## A table of surface energy and band gap for films that contain potassium

We calculated the surface energy and band gap for 11 films that contain potassium and collected the results in the table below. The method was r2SCAN, and the program was GPAW.

```
crystal        crystal structure    film  surface energy (J/m²)  band gap (eV)
KAsF6(11-20)                 R-3   7.4 Å                  0.106          6.561
RbKIBr(110)               P4/mmm   6.9 Å                  0.111          4.822
KH2N(100)               P4_2/ncm   9.9 Å                  0.137          2.552
KAgBr2(10-10)              P-3m1   7.3 Å                  0.157          2.858
KSbS2(001)                  C2/c  14.6 Å                  0.169          1.591
KBrO3(11-20)                 R3m   8.9 Å                  0.201          4.592
K2S(111)            antifluorite   8.6 Å                  0.203          2.518
K2HBrO(100)               P2_1/m   6.3 Å                  0.220          3.992
K2PtC2(11-20)              P-3m1  10.2 Å                  0.397          0.774
KBiS2(11-20)                R-3m  10.2 Å                  0.482          1.417
KCrS2(11-20)                R-3m   5.4 Å                  0.786          0.307
```

The band gap was largest for KAsF6(11-20) at 6.561 eV and smallest for KCrS2(11-20) at 0.307 eV. As a rule, a higher surface energy went along with a smaller band gap in this table. The rule was a tendency, and it had exceptions. Not all crystals followed this. Compared with KH2N(100), KBrO3(11-20) had a higher surface energy, 0.201 J/m² against 0.137 J/m², and still a larger band gap, 4.592 eV against 2.552 eV. We split the table into two groups. The 4 crystals that contain sulfur had a mean band gap of 1.458 eV, and the rest had a mean of 3.736 eV.